Calculated values (LDA, VASP 6.6.1) of the formation energies are tabulated for 15 crystals of three elements. The mean atomic mass is not a calculated result. It follows from the formula.

```
crystal   structure  formation energy (eV/atom)  mean atomic mass (u)
LaTaO4         P2/c                      −3.628                    64
ZrTiN2         P3m1                      −2.137                    42
HfNb3N4       P-6m2                      −1.625                    64
ZrTeSe         P3m1                      −1.121                    99
ScBN2         P-62m                      −1.105                    21
Cu4WO4       I4/mmm                      −0.989                    56
HfNbC2        Fd-3m                      −0.820                    74
AlCuPt2      I4/mmm                      −0.733                   120
PdPtSi2      Pmn2_1                      −0.694                    89
TiNbSi2        Pmmm                      −0.515                    49
Ga2TeSe        P3m1                      −0.389                    87
Ta3VSe10         Pm                      −0.350                    99
Ta4PC3        Pm-3m                      −0.323                    99
LiGa2As2       Cmmm                      −0.025                    59
MgSiN2        P-6m2                       0.186                    20
```

In this set, the mean atomic mass and the formation energy appear unrelated. The formation energy ranges from −3.628 eV/atom for LaTaO4 to 0.186 eV/atom for MgSiN2.